I calculated the band gap, density and lattice parameter a of 6 crystals of space group P-43m that contain phosphorus with PBE+D3, using CP2K, and the values are collected below. The mean atomic mass is not a calculated result but follows from the formula.

```
crystal    band gap (eV)  density (g/cm³)  a (Å)  mean atomic mass (u)
SrLiAl3P4           1.41            2.463  5.866                 33.27
Al3InP4             1.81            3.047  5.585                 39.96
SrLiIn3P4           0.38            3.915  6.204                 62.55
Ga4SbP3             0.25            4.510  5.664                 61.70
GaIn3P4             0.66            4.535  5.819                 67.26
Ga4Sb3P             0.00            5.142  6.019                 84.39
```

At the top of the range in band gap is Al3InP4 with 1.81 eV, at the bottom Ga4Sb3P with 0.00 eV. The density and the band gap tend to run against each other: a higher density mostly comes with a smaller band gap.

Compared with SrLiAl3P4, Al3InP4 has a higher density (3.047 g/cm³ against 2.463 g/cm³) and still a band gap that is larger (1.81 eV against 1.41 eV). Taking the 3 crystals that contain gallium separately, I get a mean band gap of 0.30 eV. The other crystals average 1.20 eV.